## Results for bismuth-doped crystals that contain oxygen, change in volume per atom and distance to the site's neighbours

For 9 bismuth-doped crystals that contain oxygen I computed the change in volume per atom and distance to the site's neighbours with PET-OMat-S in UPET 0.3.1, and the results are collected in the table below.

| crystal | crystal structure | defect | change in volume (%) | mean distance to neighbours (Å) |
|---|---|---|---|---|
| RuO2 | Pa-3 | Bi-doped, cell of 24 atoms | 6.5 | 2.287 |
| CaSnO3 | R-3 | Bi-doped, cell of 40 atoms | 1.7 | 2.279 |
| HfTiO4 | P2_12_12 | Bi-doped, cell of 24 atoms | 5.1 | 2.249 |
| MnRh2O4 | spinel | Bi-doped, cell of 28 atoms | 3.6 | 2.240 |
| BaZrO3 | I4/mcm | Bi-doped, cell of 40 atoms | 1.7 | 2.237 |
| SrTiO3 | P4mm | Bi-doped, cell of 30 atoms | 6.9 | 2.190 |
| LiNbO3 | R3c | Bi-doped, cell of 40 atoms | 1.4 | 2.141 |
| CdSi2SnO7 | C2 | Bi-doped, cell of 33 atoms | 5.2 | 2.132 |
| ZrHfSi2O8 | I-4m2 | Bi-doped, cell of 36 atoms | 3.8 | 2.085 |

The change in volume per atom does not follow the distance to the site's neighbours in any clear way in this set. Looking at the distance to the site's neighbours, the extremes are Bi-doped RuO2 at 2.287 Å and Bi-doped ZrHfSi2O8 at 2.085 Å.